Calculations with SevenNet-l3i5 in SevenNet provided the elastic constant C12 and Poisson's ratio of the 10 crystals of four elements listed here.

```
crystal             C12 (GPa)  Poisson's ratio
Sr6GaBiO2 (P4/mmm)       16.5           0.2426
MgZnCdTe3 (P3m1)         26.8           0.3302
CaCdGeP2 (P6_3mc)        30.5           0.3468
InCdSbSe (R3m)           32.8           0.3571
Sr2HfPbO6 (P4/mmm)       68.2           0.2666
Al2GaInS6 (R3)           77.4           0.3487
Mg3ScGaO6 (R3m)         114.0           0.3160
MnCoNiPb (F-43m)        120.1           0.3828
ScZnAlO4 (R3m)          134.2           0.3276
ZrHfGe2O6 (P4/mmm)      164.3           0.3355
```

The highest elastic constant C12 belongs to ZrHfGe2O6 (164.3 GPa). The lowest belongs to Sr6GaBiO2 (16.5 GPa). The elastic constant C12 does not follow the Poisson's ratio in any clear way here. Crystals that contain cadmium, 3 in this table, reach a mean elastic constant C12 of 30.0 GPa. The remaining crystals have a mean of 99.2 GPa.